**A table of effective electron mass and band gap for crystals of three elements**

To get a feel for how such data can be read, we start from a table of 11 crystals of three elements. Their effective electron mass and band gap were calculated with r2SCAN+D4 in VASP.

| crystal | structure | electron mass (mₑ) | band gap (eV) |
|---|---|---|---|
| MgZn3O4 | Pmc2_1 | 0.3 | 1.8 |
| MgHgS2 | P-4m2 | 0.2 | 1.5 |
| BaMg3O4 | Pm-3m | 0.3 | 0.8 |
| LaAlO3 | Imma | 0.6 | 4.2 |
| ZnSiN2 | R3m | 0.3 | 1.2 |
| CsKTe | half-Heusler | 0.3 | 2.3 |
| Al4CO4 | Cmc2_1 | 0.4 | 4.4 |
| CsKS | half-Heusler | 0.4 | 2.4 |
| CsCN | Amm2 | 0.7 | 4.6 |
| LiSbO3 | R-3 | 0.5 | 3.8 |
| BiSCl | Pnma | 0.6 | 2.2 |

Of all the crystals listed, CsCN has the largest band gap (4.6 eV) and BaMg3O4 the smallest (0.8 eV). The band gap and the effective electron mass generally go up together here: where the band gap is larger, the effective electron mass is usually larger too. An exception can be found in Al4CO4 and BiSCl. With 4.4 eV, Al4CO4 has a larger band gap than BiSCl with 2.2 eV, yet its effective electron mass (0.4 mₑ) is smaller than the effective electron mass of BiSCl (0.6 mₑ). Another case worth looking at is MgHgS2, whose band gap of 1.5 eV is larger than the 0.8 eV of BaMg3O4, while its effective electron mass of 0.2 mₑ is nevertheless smaller than the 0.3 mₑ we find for BaMg3O4. Averaged over the 3 crystals that contain magnesium, the band gap is 1.4 eV. For all the other crystals, the average is 3.1 eV.